In the following table, 18 crystals that contain silicon are compared by their mean nearest-neighbour distance, maximum zone-centre phonon frequency without LO shift and minimum optical phonon frequency. These values come from calculations with GFN1-xTB in tblite. The mean atomic mass in the table is not a result of the calculations. It follows directly from the formula of each crystal.

| crystal | structure | mean nearest-neighbour distance (Å) | max. phonon at Γ, no LO shift (cm⁻¹) | min. optical phonon at Γ (cm⁻¹) | mean atomic mass (u) |
|---|---|---|---|---|---|
| CoSi2 | fluorite | 2.371 | 337 | 307 | 38.4 |
| Si2SnN4 | Imma | 1.846 | 792 | 141 | 33.0 |
| Si5GeC6 | P3m1 | 1.940 | 771 | 102 | 23.8 |
| ZrSi4GeN8 | I-4 | 1.780 | 848 | 82 | 27.7 |
| SiGe | P1 | 2.455 | 369 | 81 | 50.4 |
| NbSi4C5 | P3m1 | 1.939 | 808 | 79 | 26.5 |
| Si5Ge2SnC4 | Pmm2 | 2.078 | 703 | 70 | 37.7 |
| ZrSi3C4 | P3m1 | 1.963 | 821 | 64 | 27.9 |
| SiGe3 | P2/m | 2.472 | 384 | 54 | 61.5 |
| TaSi3Ge3C | Cm | 2.137 | 688 | 53 | 61.9 |
| Si5Sn | Amm2 | 2.426 | 483 | 49 | 43.2 |
| Si3Ge7 | R3m | 2.476 | 377 | 43 | 59.3 |
| Si3Ge2PbC2 | Cmm2 | 2.142 | 729 | 40 | 57.6 |
| Si5Sn | P-3m1 | 2.433 | 469 | 34 | 43.2 |
| SiSn | wurtzite | 2.611 | 361 | 25 | 73.4 |
| Si3Ge2Sn5 | R3m | 2.530 | 426 | 20 | 82.3 |
| SiGe4Sn5 | Cm | 2.527 | 347 | 17 | 91.2 |
| Ti7SiC8 | P3m1 | 1.905 | 811 | −41 | 28.7 |

The mean nearest-neighbour distance ranges from 1.780 Å for ZrSi4GeN8 up to 2.611 Å for SiSn. As a rough trend, the mean nearest-neighbour distance is smaller for crystals whose maximum zone-centre phonon frequency without LO shift is higher. Si3Ge2Sn5 departs from this tendency: its maximum zone-centre phonon frequency without LO shift is higher than that of CoSi2 (426 cm⁻¹ against 337 cm⁻¹), yet its mean nearest-neighbour distance is larger (2.530 Å against 2.371 Å).

A negative entry in the phonon table should be read as an imaginary frequency. Its presence tells us that this form of the structure is not stable.